### Effective electron mass, density and effective hole mass across crystals of space group R3

The table below lists 9 crystals of space group R3 with their effective electron mass, density and effective hole mass, all calculated with PBE in CP2K 2026.2.

| crystal | electron mass (mₑ) | density (g/cm³) | hole mass (mₑ) |
|---|---|---|---|
| ZnCdGe2O6 | 0.180 | 6.1 | 2.84 |
| Al3InO6 | 0.347 | 5.0 | 2.26 |
| LuAl3O6 | 0.375 | 6.0 | 2.35 |
| Sc2GaInO6 | 0.427 | 5.2 | 1.84 |
| La2LuInO6 | 0.469 | 7.0 | 1.85 |
| Na2NbBiO6 | 0.620 | 5.6 | 4.57 |
| ScAl2BiO6 | 0.629 | 6.2 | 1.58 |
| Mg2TiSnO6 | 0.630 | 4.6 | 1.63 |
| Al2GeSnO6 | 0.721 | 5.3 | 1.70 |

The density ranges from 4.6 g/cm³ for Mg2TiSnO6 up to 7.0 g/cm³ for La2LuInO6. Knowing the effective electron mass of a crystal here tells us little about its density.